I computed electron affinity and surface energy for 7 films with (100) faces with PBEsol, using VASP. The results are in the table.

| crystal | crystal structure | film | electron affinity (eV) | surface energy (J/m²) |
|---|---|---|---|---|
| AlFeF5(100) | Immm | 3.6 Å | 5.0 | 0.49 |
| GaInS2(100) | Pmn2_1 | 9.4 Å | 4.5 | 0.61 |
| SrZnAsF(100) | P4/nmm | 4.1 Å | 3.2 | 0.67 |
| Al2InAs2P(100) | I-4m2 | 6.1 Å | 5.0 | 0.80 |
| SrCu2O3(100) | Cmmm | 7.8 Å | 4.3 | 0.90 |
| BSbO4(100) | I-4 | 12.0 Å | 4.3 | 1.13 |
| Al4GaAs5(100) | I-4 | 4.5 Å | 4.6 | 1.30 |

I find no clear relation between the electron affinity and the surface energy in this table. Crystals that contain aluminium (3 of them) show a mean electron affinity of 4.9 eV. The others show 4.1 eV.